### Band gaps of crystals of space group R-3m that contain selenium

Using Elk at the WC level, we obtain the band gaps for 6 crystals of space group R-3m that contain selenium. The table below summarizes them. Before these calculations, we relax the crystal structures with r2SCAN. Unlike the other columns, the mean atomic mass requires no calculation, since the formula determines it.

| crystal | band gap (eV) | mean atomic mass (u) |
|---|---|---|
| ScTlSe2 | 0.5 | 101.82 |
| YTlSe2 | 1.1 | 112.81 |
| MgSe2 | 0.0 | 60.75 |
| LuTlSe2 | 0.9 | 134.32 |
| LaTlSe2 | 1.6 | 125.31 |
| Sn2SeS3 | 0.7 | 68.76 |

As a rule, though not without exception, the crystals with the higher mean atomic mass also show the larger band gap. Compare ScTlSe2 with Sn2SeS3. The mean atomic mass of ScTlSe2 is higher (101.82 u against 68.76 u), while its band gap is smaller (0.5 eV against 0.7 eV). We see a steady rise in the band gap when a single element moves down its group: ScTlSe2 0.5 eV, YTlSe2 1.1 eV, LaTlSe2 1.6 eV. LaTlSe2 shows the largest band gap in the table (1.6 eV), while MgSe2 shows the smallest (0.0 eV).

The band gaps from WC tend to be smaller than those found by measurement.